The table below gathers 10 crystals that contain nitrogen and gives their volume per atom and formation energy, all calculated with LDA in VASP.

| crystal | structure | volume per atom (Å³) | formation energy (eV/atom) |
|---|---|---|---|
| ZrTaN2 | P-6m2 | 10.9 | −1.820 |
| ZrNbCN | I4_1md | 11.4 | −1.277 |
| Cu2IN | I-4m2 | 18.7 | 0.156 |
| Ti2Ta2P3N | I4/mmm | 14.2 | −0.898 |
| Al2GaN3 | P3m1 | 10.5 | −1.428 |
| Al2GaN3 | P6_3mc | 10.5 | −1.427 |
| BePbN2 | I-42d | 11.6 | −0.152 |
| Ta3Al3N8 | P-6 | 13.7 | −1.288 |
| ZrHf3N4 | Pm-3m | 11.2 | −2.209 |
| TaWN | R3m | 12.3 | −0.689 |

Close as ZrNbCN and BePbN2 are in volume per atom (11.4 Å³ and 11.6 Å³), they stand well apart in formation energy: −1.277 eV/atom for ZrNbCN, −0.152 eV/atom for BePbN2. In most cases, the crystals with the larger volume per atom are also the ones with the higher formation energy. ZrHf3N4 and Al2GaN3 (P6_3mc) go against the tendency: ZrHf3N4 has the larger volume per atom of the two (11.2 Å³ against 10.5 Å³), while its formation energy is lower (−2.209 eV/atom against −1.427 eV/atom).